### Computed c-axis Drude plasma energy and mean nearest-neighbour distance across crystals of space group I4/mmm

Calculated c-axis Drude plasma energy and mean nearest-neighbour distance for 9 crystals of space group I4/mmm (PBEsol, VASP 6.6.1).

```
crystal  c-axis Drude plasma energy (eV)  mean nearest-neighbour distance (Å)
Hf3CN2                              5.29                                2.251
VNi3                                3.80                                2.460
VSi2                                4.30                                2.543
CuPd2                               5.57                                2.607
Pt2Rh                               8.15                                2.714
W3Mo2                               7.63                                2.722
LiTi2                               3.69                                2.729
HfAu2                               2.61                                2.870
AgAu3                               8.43                                2.877
```

Between the c-axis Drude plasma energy and the mean nearest-neighbour distance there is no clear connection in this set. The highest c-axis Drude plasma energy in the table is that of AgAu3 (8.43 eV), the lowest that of HfAu2 (2.61 eV).